Crystals of space group P4/mmm: product of resistivity and mean free path and formation energy

Here you will find calculated values of the product of resistivity and mean free path and formation energy for 9 crystals of space group P4/mmm. The calculations were done with r2SCAN in the unnamed code. The mean atomic mass needs no calculation. It is given by the formula of each crystal.

\begin{tabular}{lrrr}
\hline
crystal & resistivity × mean free path (×10⁻¹⁶ Ω m²) & formation energy (eV/atom) & mean atomic mass (u) \\
\hline
Y2Sc2O & 13.926 & -1.2398 & 56.74 \\
AlRh2Mo & 13.550 & -0.6547 & 82.19 \\
TaAl3 & 10.807 & -0.1240 & 65.47 \\
In4AuPd & 10.791 & -0.3992 & 127.11 \\
TiNbRu2 & 10.782 & -0.5528 & 85.73 \\
TiAl2Co & 10.237 & -0.4784 & 40.19 \\
CoNiGe2 & 10.059 & 0.0893 & 65.72 \\
ZnNi & 9.848 & -0.2503 & 62.04 \\
AlRu2Mo3 & 7.761 & -0.0372 & 86.16 \\
\hline
\end{tabular}

The product of resistivity and mean free path ranges from 7.761 ×10⁻¹⁶ Ω m² for AlRu2Mo3 to 13.926 ×10⁻¹⁶ Ω m² for Y2Sc2O. There is a tendency, with some exceptions, for the formation energy to be lower in crystals where the product of resistivity and mean free path is larger.

Not every pair follows the trend. TaAl3, whose product of resistivity and mean free path is larger than that of TiAl2Co (10.807 ×10⁻¹⁶ Ω m² versus 10.237 ×10⁻¹⁶ Ω m²), has a formation energy of −0.1240 eV/atom, which is higher than the −0.4784 eV/atom found for TiAl2Co. With a product of resistivity and mean free path of 10.237 ×10⁻¹⁶ Ω m² for TiAl2Co and 10.059 ×10⁻¹⁶ Ω m² for CoNiGe2, the two are close in this respect. Their formation energy, however, differs clearly, at −0.4784 eV/atom against 0.0893 eV/atom.